### Density, formation energy and volume per atom of crystals that contain silicon

Density, formation energy and volume per atom, calculated with PBE in Quantum ESPRESSO, for 17 crystals that contain silicon. Values are below.

| crystal | structure | density (g/cm³) | formation energy (eV/atom) | volume per atom (Å³) |
|---|---|---|---|---|
| W2Si3Ge | Amm2 | 10.294 | −0.21 | 14.1 |
| TaW2Si6 | C2/m | 9.451 | −0.36 | 14.0 |
| PtSi | wurtzite | 9.426 | −0.39 | 19.7 |
| W3MoSi7Ge | I4mm | 9.159 | −0.31 | 13.8 |
| YAg3Si2 | P6/mmm | 6.818 | −0.08 | 19.0 |
| HfZn2SiO6 | R3 | 6.807 | −2.30 | 10.6 |
| CoIrRuSi6 | P3m1 | 6.634 | −0.39 | 14.5 |
| V12Si2GeSn | Fm-3 | 6.518 | −0.33 | 13.7 |
| Zr2HfTiSi4 | Pmm2 | 6.231 | −0.51 | 17.4 |
| HfSi3O8 | P2 | 6.072 | −2.68 | 8.9 |
| HfSi2SnO8 | I-4m2 | 6.024 | −2.62 | 11.1 |
| HfSi2C3 | P3m1 | 5.813 | 0.16 | 12.9 |
| YNi2Si2 | I4/mmm | 5.796 | −0.85 | 15.0 |
| CoRu3Si8 | R-3m | 5.594 | −0.31 | 14.5 |
| NiSi | P6_3/mmc | 4.641 | 0.00 | 15.5 |
| MoSi2C3 | Imm2 | 4.595 | 0.22 | 11.3 |
| HfSi3O8 | C2 | 2.954 | −2.91 | 18.3 |

In this table, formation energy does not track volume per atom in any visible way. HfSi2SnO8 and MoSi2C3 barely differ in volume per atom (11.1 Å³, 11.3 Å³). In formation energy they are well apart (−2.62 eV/atom, 0.22 eV/atom).